The table below lists the density of states near the Fermi level and work function of 6 films that contain rhodium, calculated at the vdW-DF-cx level with SIESTA 5.4.2. Before these calculations, all structures had been relaxed using PBEsol.

| crystal | crystal structure | film | DOS within 0.2 eV of the Fermi level (states/eV per atom) | work function (eV) |
|---|---|---|---|---|
| RhPb(10-10) | P6/mmm | 16.4 Å | 0.530 | 3.915 |
| CoRh(11-20) | WC type | 6.5 Å | 1.601 | 4.279 |
| Ti4Al6Rh5Ru5(110) | – | 10 Å, Ti at the surface | 0.652 | 4.498 |
| Al2RhRu(110) | – | 10 Å, Al at the surface | 0.580 | 4.694 |
| Al6Rh5Ru5Ge4(110) | – | 10 Å, Ge at the surface | 0.458 | 4.750 |
| Al6Rh5Ru5Si4(110) | – | 10 Å, Si at the surface | 0.446 | 4.928 |

A larger work function tends to go with a lower density of states near the Fermi level, although not in every case. Compare Ti4Al6Rh5Ru5(110) with RhPb(10-10): work function 4.498 eV against 3.915 eV, density of states near the Fermi level 0.652 states/eV per atom against 0.530 states/eV per atom. Here the larger work function comes with a higher density of states near the Fermi level, contrary to the tendency. The highest density of states near the Fermi level belongs to CoRh(11-20) (1.601 states/eV per atom) and the lowest to Al6Rh5Ru5Si4(110) (0.446 states/eV per atom).